Electron affinity, minimum direct gap and ionisation energy of films that contain oxygen

The table below lists the electron affinity, minimum direct gap and ionisation energy of 7 films that contain oxygen, calculated with BLYP in VASP. The crystal structures used here had been relaxed beforehand with r2SCAN.

| crystal | crystal structure | film | electron affinity (eV) | minimum direct gap (eV) | ionisation energy (eV) |
|---|---|---|---|---|---|
| AgReO4(001) | I4_1/a | 11.3 Å | 5.0 | 2.1 | 6.96 |
| KClO3(010) | P2_1/m | 5.6 Å | 1.2 | 5.7 | 6.82 |
| MgTaNbO6(100) | P-42_1m | 9.5 Å | 5.0 | 2.8 | 7.79 |
| Nb2O5(010) | Pmmn | 12.9 Å | 4.3 | 2.3 | 5.64 |
| TaRhO4(110) | I4_1md | 9.5 Å | 5.9 | 0.6 | 6.34 |
| MgZnO2(11-20) | R3m | 4.8 Å | 3.2 | 2.1 | 5.30 |
| Sc2HfGeO7(010) | Cm | 4.4 Å | 2.4 | 3.3 | 5.61 |

KClO3(010) and TaRhO4(110) mark the lower and upper limits of the electron affinity, with 1.2 eV and 5.9 eV respectively. Crystals with a larger electron affinity tend to have a smaller minimum direct gap, though not without exceptions. The trend has exceptions. MgTaNbO6(100) has a larger electron affinity than MgZnO2(11-20) (5.0 eV against 3.2 eV), yet its minimum direct gap, 2.8 eV, is larger than that of MgZnO2(11-20), 2.1 eV.